Numerical experiment: formation energy, maximum zone-centre phonon frequency without LO shift, minimum optical phonon frequency and effective hole mass of crystals that contain platinum

For each of 10 crystals that contain platinum, the formation energy, maximum zone-centre phonon frequency without LO shift, minimum optical phonon frequency and effective hole mass were calculated with PBEsol in GPAW 26.7.0 and entered in the table below.

```
crystal,structure,formation energy (eV/atom),"max. phonon at Γ, no LO shift (cm⁻¹)",min. optical phonon at Γ (cm⁻¹),hole mass (mₑ)
HfPtGe,half-Heusler,-0.9826,184.0,173.9,0.34
ZrPtGe,half-Heusler,-1.0343,213.0,178.7,0.40
TiPtGe,half-Heusler,-0.8882,248.9,199.7,0.66
HfPtSi,half-Heusler,-1.0202,263.7,185.2,0.44
Ti2Pt2SiGe,R3m,-0.9267,325.6,89.6,0.71
Cs2PtS2,Immm,-0.9730,345.3,47.8,1.00
Cs2Pt3Se2S2,Fmm2,-0.7327,349.0,46.4,1.01
Na2PtS2,Immm,-0.8708,352.6,88.0,1.09
PdPtSe2S2,P2_1/c,-0.2908,414.9,10.6,0.65
PtGeO3,Cc,-0.8154,679.7,91.6,1.80
```

PtGeO3 shows the largest effective hole mass in the table (1.80 mₑ), HfPtGe the smallest (0.34 mₑ). Sorting the table by effective hole mass shows the maximum zone-centre phonon frequency without LO shift increasing for the most part. A departure from this is found for Cs2PtS2 and PdPtSe2S2. Although the effective hole mass of Cs2PtS2 is larger (1.00 mₑ versus 0.65 mₑ), its maximum zone-centre phonon frequency without LO shift is lower (345.3 cm⁻¹ versus 414.9 cm⁻¹). Each step down the group gives a lower value of effective hole mass: TiPtGe 0.66 mₑ, ZrPtGe 0.40 mₑ, HfPtGe 0.34 mₑ.